## The transverse speed of sound and Poisson's ratio of crystals of space group P3m1 that contain sulfur

For 10 crystals of space group P3m1 that contain sulfur, the table gives the transverse speed of sound and Poisson's ratio as calculated with Stillinger-Weber in LAMMPS. Only the mean atomic mass is taken directly from the formula. Some of these crystals exist only on paper, and calculations of this kind cannot show whether all of them can be made.

| crystal | transverse speed of sound (km/s) | Poisson's ratio | mean atomic mass (u) |
|---|---|---|---|
| Zn2SeS | 2.71 | 0.320 | 60 |
| Zn3HgS4 | 2.21 | 0.361 | 66 |
| Cd6SeS5 | 2.81 | 0.229 | 76 |
| Zn2CdHgSe2S2 | 2.38 | 0.296 | 83 |
| Cd2SeS | 2.60 | 0.240 | 84 |
| Cd2HgS3 | 2.46 | 0.266 | 87 |
| Zn3Hg3Se5S | 1.89 | 0.329 | 102 |
| Cd5HgTe3S3 | 2.02 | 0.291 | 103 |
| Hg2SeS | 1.63 | 0.340 | 128 |
| Hg4Te2SeS | 1.42 | 0.350 | 146 |

- Crystals with a higher Poisson's ratio tend to have a lower transverse speed of sound.
- An exception is Zn2SeS: its Poisson's ratio is higher than that of Cd2HgS3 (0.320 against 0.266), yet its transverse speed of sound is higher (2.71 km/s against 2.46 km/s).
- Zn3HgS4 and Zn3Hg3Se5S form another exception. Although the Poisson's ratio of Zn3HgS4 is higher (0.361 against 0.329), its transverse speed of sound is higher (2.21 km/s against 1.89 km/s).